For 15 crystals of four elements, the maximum zone-centre phonon frequency without LO shift and density were calculated with PET-MAD-S 1.6 using UPET, and the results are given in the following table.

```json
[
  {"crystal": "CdPbTeSe", "structure": "P3m1", "max. phonon at Γ, no LO shift (cm⁻¹)": 159.80, "density (g/cm³)": 5.797},
  {"crystal": "In4Te2SeS", "structure": "I-4m2", "max. phonon at Γ, no LO shift (cm⁻¹)": 168.08, "density (g/cm³)": 6.327},
  {"crystal": "GeBi2Te2Se2", "structure": "Imm2", "max. phonon at Γ, no LO shift (cm⁻¹)": 215.30, "density (g/cm³)": 6.718},
  {"crystal": "Cd3BiAs2P", "structure": "P-6m2", "max. phonon at Γ, no LO shift (cm⁻¹)": 250.10, "density (g/cm³)": 5.729},
  {"crystal": "CsKTeCl6", "structure": "F-43m", "max. phonon at Γ, no LO shift (cm⁻¹)": 287.17, "density (g/cm³)": 3.058},
  {"crystal": "CdAu2SiTe4", "structure": "I-42m", "max. phonon at Γ, no LO shift (cm⁻¹)": 326.78, "density (g/cm³)": 7.038},
  {"crystal": "Al2In4SbP5", "structure": "Cm", "max. phonon at Γ, no LO shift (cm⁻¹)": 381.08, "density (g/cm³)": 4.332},
  {"crystal": "SrTi2PbS6", "structure": "P4/mmm", "max. phonon at Γ, no LO shift (cm⁻¹)": 392.96, "density (g/cm³)": 4.460},
  {"crystal": "Ti6Nb2Si7Ge", "structure": "Pmmm", "max. phonon at Γ, no LO shift (cm⁻¹)": 400.34, "density (g/cm³)": 5.145},
  {"crystal": "Cs2NaAgF6", "structure": "Fm-3m", "max. phonon at Γ, no LO shift (cm⁻¹)": 406.52, "density (g/cm³)": 4.873},
  {"crystal": "KNaPbN2", "structure": "P-4m2", "max. phonon at Γ, no LO shift (cm⁻¹)": 421.74, "density (g/cm³)": 4.716},
  {"crystal": "AlGa3In2P6", "structure": "Cm", "max. phonon at Γ, no LO shift (cm⁻¹)": 435.32, "density (g/cm³)": 4.089},
  {"crystal": "HfTa3WC5", "structure": "Imm2", "max. phonon at Γ, no LO shift (cm⁻¹)": 633.17, "density (g/cm³)": 14.365},
  {"crystal": "TiWCO", "structure": "R3m", "max. phonon at Γ, no LO shift (cm⁻¹)": 687.96, "density (g/cm³)": 10.090},
  {"crystal": "Sc2InB2N5", "structure": "Immm", "max. phonon at Γ, no LO shift (cm⁻¹)": 816.74, "density (g/cm³)": 4.888}
]
```

The values did not reveal any clear connection between the density and the maximum zone-centre phonon frequency without LO shift. The highest density in the table was that of HfTa3WC5 (14.365 g/cm³), and the lowest was that of CsKTeCl6 (3.058 g/cm³). Although their density was almost identical, 4.873 g/cm³ for Cs2NaAgF6 and 4.888 g/cm³ for Sc2InB2N5, the two differed clearly in maximum zone-centre phonon frequency without LO shift, with 406.52 cm⁻¹ against 816.74 cm⁻¹.